Point defects in crystals that contain tin, with calculated maximum atomic spin moment and defect formation energy

The maximum atomic spin moment and defect formation energy listed here for 9 point defects in crystals that contain tin are calculated values. We obtained them with PBEsol in Quantum ESPRESSO.

```
crystal	crystal structure	defect	max. spin moment of an atom (μB)	defect formation energy (eV)
Mg2SiSnN4	I-4	Mg vacancy (site 1 of 2), cell of 31 atoms	0.30	6.60
ZnSnO3	R32	Zn vacancy, cell of 39 atoms	0.22	5.83
MgZnSn2O6	R3	Sn vacancy (site 1 of 2), cell of 39 atoms	0.47	10.22
CdSnO3	C2/m	Sn vacancy, cell of 29 atoms	0.87	10.29
ZnCdSn2O6	R3	Cd vacancy, cell of 39 atoms	0.15	5.66
HfSnO4	Cmmm	Sn vacancy, cell of 23 atoms	0.67	12.12
K2SnO3	Pnma	Sn vacancy, cell of 23 atoms	0.32	7.95
SnSiO4	Cmmm	Si vacancy, cell of 23 atoms	0.48	13.54
Cd2SnO4	Pbam	Cd-on-Sn antisite, cell of 28 atoms	0.27	5.04
```

Across the table, a larger maximum atomic spin moment tends to go with a higher defect formation energy. Compare the Sn vacancy in CdSnO3 with the Si vacancy in SnSiO4. Although the Sn vacancy in CdSnO3 has the larger maximum atomic spin moment (0.87 μB, against 0.48 μB), its defect formation energy of 10.29 eV is lower than the 13.54 eV of the Si vacancy in SnSiO4.

Averaging the maximum atomic spin moment over the 3 crystals that contain zinc gives 0.28 μB. The same average over the other crystals gives 0.48 μB. Of the crystals listed, the Sn vacancy in CdSnO3 has the largest maximum atomic spin moment (0.87 μB) and the Cd vacancy in ZnCdSn2O6 the smallest (0.15 μB).

Each defect is neutral. Its energy is for atoms taken from or returned to the pure elements.